## Calculated transverse speed of sound and shear modulus, crystals that contain chromium

Below are 10 crystals that contain chromium with their transverse speed of sound and shear modulus. All values are calculated: MACE-MPA-0, run in MACE 0.3.16.

```
crystal,transverse speed of sound (km/s),shear modulus (GPa)
VCrB4 (Immm),6.4,219
Zr3Ti3CrN7 (Cm),4.3,115
CrBeN2 (P6_3/mmc),4.4,98
Ta3CrC2 (P6_3/mmc),2.7,98
CrNi6Mo (P2_1/m),3.3,97
Ti4Cr4CN7 (Amm2),3.8,88
CrFeNi2 (P4mm),3.1,82
HfCr3N4 (Cmmm),3.0,78
Cr6CdGe (Pm-3),2.9,68
SrCrO4 (I4_1/amd),2.1,15
```

Crystals with a higher transverse speed of sound mostly have a higher shear modulus too. One exception: CrFeNi2 has a higher transverse speed of sound than Ta3CrC2, 3.1 km/s against 2.7 km/s, but its shear modulus is lower, 82 GPa against 98 GPa. The shear modulus is highest for VCrB4, with 219 GPa, and lowest for SrCrO4, with 15 GPa.